This table covers 12 crystals that contain iron. Its columns show the maximum atomic spin moment and density of states near the Fermi level. Each value is the result of a calculation with PBE, done in VASP.

```
crystal     structure  max. spin moment of an atom (μB)  DOS within 0.2 eV of the Fermi level (states/eV per atom)
K2LiFeH6       P4/mmm                               2.5                                                       0.54
MnFe3Pt4       I4/mmm                               3.4                                                       0.91
AlFeNi6        P4/mmm                               2.9                                                       0.79
Fe4NiPd2Pt       C2/m                               2.9                                                       0.66
Fe3Pd            Cmmm                               2.8                                                       0.82
FeCoNi3Pt3       Pmm2                               3.1                                                       1.20
Fe5Ni3          Im-3m                               2.7                                                       1.46
Mn3Fe5Pt2        R-3m                               2.8                                                       1.46
TiFeCoCu         P4mm                               1.9                                                       0.74
TiFeNiPt         Pmmm                               2.1                                                       0.49
Cr6FeNi          Pm-3                               1.2                                                       1.38
FeCo           P2_1/m                               2.6                                                       0.88
```

The maximum atomic spin moment ranges from 1.2 μB for Cr6FeNi up to 3.4 μB for MnFe3Pt4. Does the maximum atomic spin moment follow the density of states near the Fermi level here? Not in any clear way.